We calculate the band gaps of 11 crystals of space group Cm that contain phosphorus with PBEsol in FLEUR and collect the values in the table below. We obtain the mean atomic mass from the formula, not from the calculations.

| crystal | band gap (eV) | mean atomic mass (u) |
|---|---|---|
| Ta3Nb2P5 | 0.0 | 88 |
| Ga2In4Sb3P3 | 0.0 | 88 |
| Ta3Nb3AsP5 | 0.0 | 88 |
| In4AsP3 | 0.3 | 78 |
| Ta3V3AsP5 | 0.0 | 77 |
| Nb3AsP2 | 0.0 | 69 |
| AlIn3AsP3 | 0.9 | 67 |
| Al2InAs2P | 1.2 | 58 |
| AlGa2BP4 | 0.8 | 38 |
| Al3AsP2 | 1.7 | 36 |
| Al3GaP4 | 1.6 | 34 |

The band gap and the mean atomic mass largely move in opposite directions. In4AsP3 breaks the pattern relative to Nb3AsP2. Its band gap is larger (0.3 eV against 0.0 eV), and still its mean atomic mass is higher (78 u against 69 u). Averaged over the 5 crystals that contain aluminium, the band gap is 1.2 eV. The remaining crystals average 0.0 eV.